## Crystals of space group F222, computed mean nearest-neighbour distance, lattice parameter b and lattice parameter c

The table below lists the mean nearest-neighbour distance, lattice parameter b and lattice parameter c of 6 crystals of space group F222, calculated with AM05 in SIESTA 5.4.2. Not all of the crystals considered need be obtainable in practice. Calculations of this kind do not decide the matter, and some exist only on paper.

```json
[
  {"crystal": "TiVSi2Ge2", "mean nearest-neighbour distance (Å)": 2.5386, "b (Å)": 8.2155, "c (Å)": 8.56},
  {"crystal": "TiTaSi2Ge2", "mean nearest-neighbour distance (Å)": 2.5818, "b (Å)": 8.3775, "c (Å)": 8.73},
  {"crystal": "TiNbSi2Ge2", "mean nearest-neighbour distance (Å)": 2.5854, "b (Å)": 8.3928, "c (Å)": 8.74},
  {"crystal": "Cd2NiAuPb2", "mean nearest-neighbour distance (Å)": 2.8291, "b (Å)": 9.7133, "c (Å)": 9.77},
  {"crystal": "Cd2AuPtPb2", "mean nearest-neighbour distance (Å)": 2.8845, "b (Å)": 9.7144, "c (Å)": 9.97},
  {"crystal": "Cd2AgAuPb2", "mean nearest-neighbour distance (Å)": 2.9269, "b (Å)": 9.8661, "c (Å)": 10.12}
]
```

The ranking by lattice parameter c and the ranking by lattice parameter b coincide for every crystal in the table. Of the crystals in the table, Cd2AgAuPb2 has the largest lattice parameter b (9.8661 Å) and TiVSi2Ge2 the smallest (8.2155 Å).